Data brief: density, mean nearest-neighbour distance and formation energy of crystals that contain silver

This brief covers 17 crystals that contain silver. Their density, mean nearest-neighbour distance and formation energy were calculated with PET-MAD-S 1.6, run in UPET 0.3.1.

\begin{tabular}{lrrr}
\hline
crystal & density (g/cm³) & mean nearest-neighbour distance (Å) & formation energy (eV/atom) \\
\hline
Li3AgH8N4 (I-4) & 2.305 & 1.305 & -0.3867 \\
Li3Ag (Fm-3m) & 3.233 & 2.779 & -0.1226 \\
Ag4BrCl3 (P-43m) & 4.614 & 2.611 & -0.5696 \\
Rb2AgPdF6 (Fm-3m) & 5.103 & 2.281 & -2.1518 \\
Ag2GePbS4 (Ama2) & 5.177 & 2.355 & -0.3011 \\
AgSbS (Pnma) & 5.374 & 2.467 & -0.1428 \\
InTlAg2S4 (I-4) & 5.474 & 2.510 & -0.4233 \\
Na2AgBi3S6 (C2/m) & 5.755 & 2.826 & -0.7162 \\
Zn2AlAg (F-43m) & 7.096 & 2.723 & 0.0761 \\
BaAg2As2 (I4/mmm) & 7.117 & 2.816 & -0.5959 \\
Ag4PbSb2 (R-3m) & 9.047 & 2.921 & 0.0114 \\
CdAg2 (P6\_3/mmc) & 9.377 & 2.862 & 0.0553 \\
Mg4AgAu3 (Im-3m) & 9.378 & 2.839 & -0.5176 \\
CuAg5Sb2 (Pmm2) & 9.390 & 2.906 & 0.0959 \\
InCu3AgBi (P-6m2) & 9.559 & 2.599 & 0.2823 \\
In5Ag2Au3 (Pm) & 10.549 & 2.823 & -0.1301 \\
AgAu2 (P-3m1) & 15.722 & 2.911 & -0.0336 \\
\hline
\end{tabular}

Values of mean nearest-neighbour distance range from 1.305 Å for Li3AgH8N4 to 2.921 Å for Ag4PbSb2. On the whole, the mean nearest-neighbour distance rises with the density. InCu3AgBi and Na2AgBi3S6 run against this: InCu3AgBi has the higher density (9.559 g/cm³ against 5.755 g/cm³), yet its mean nearest-neighbour distance is smaller, 2.599 Å against 2.826 Å.